## Results for crystals of space group Pmc2_1 that contain germanium: volume per atom and lattice parameter c

Calculations with PBE in CP2K yield the volume per atom and lattice parameter c of the 7 crystals of space group Pmc2_1 that contain germanium in the table.

\begin{tabular}{lrr}
\hline
crystal & volume per atom (Å³) & c (Å) \\
\hline
Pd2SiGe & 16.0 & 5.781 \\
Pt2SiGe & 16.2 & 5.734 \\
NiPdSiGe & 14.5 & 5.548 \\
CoPtGe2 & 15.2 & 5.468 \\
CoPtSiGe & 14.4 & 5.375 \\
Ni2SiGe & 13.0 & 5.303 \\
GaCo4Ge3 & 13.4 & 4.985 \\
\hline
\end{tabular}

In the table, the largest lattice parameter c belongs to Pd2SiGe (5.781 Å) and the smallest lattice parameter c to GaCo4Ge3 (4.985 Å). A larger volume per atom mostly goes with a larger lattice parameter c. The tendency does not hold for Pt2SiGe and Pd2SiGe: the volume per atom of Pt2SiGe is larger (16.2 Å³ against 16.0 Å³), but its lattice parameter c, 5.734 Å, is smaller than that of Pd2SiGe, 5.781 Å. Among the crystals, 3 contain cobalt. Their mean lattice parameter c is 5.276 Å, that of the others 5.591 Å. Densities calculated with PBE are usually slightly too low, since the volumes are slightly larger than measured.